Calculations with PBEsol, run in VASP 6.6.1, supply the maximum atomic spin moment and gap between filled and empty levels of the 9 point defects in crystals that contain oxygen in the table.

```
crystal     crystal structure                             defect  max. spin moment of an atom (μB)  gap between filled and empty levels (eV)
ZrO2                 P4_2/nmc         Mo-doped, cell of 24 atoms                             1.604                                      1.21
Al2O3                    R-3c         Au-doped, cell of 40 atoms                             0.865                                      0.69
Ga4SiSnO10               Amm2                               5% N                             0.504                                      0.47
YNbO4                    P2/c   Y interstitial, cell of 25 atoms                             0.323                                      0.10
Cr2O3                    R-3c  Cr interstitial, cell of 41 atoms                             2.516                                      0.05
ZrHfTi2O8                Imm2          V-doped, cell of 36 atoms                             0.892                                      0.00
MgTiB2O6                  R-3        B vacancy, cell of 39 atoms                             0.491                                      0.00
MnSnO4                   P2/m       Mn vacancy, cell of 23 atoms                             2.536                                      0.00
Zr3GeO8                 I-42m         Lu-doped, cell of 24 atoms                             0.088                                      0.00
```

The maximum atomic spin moment varies from crystal to crystal without any evident link to the gap between filled and empty levels.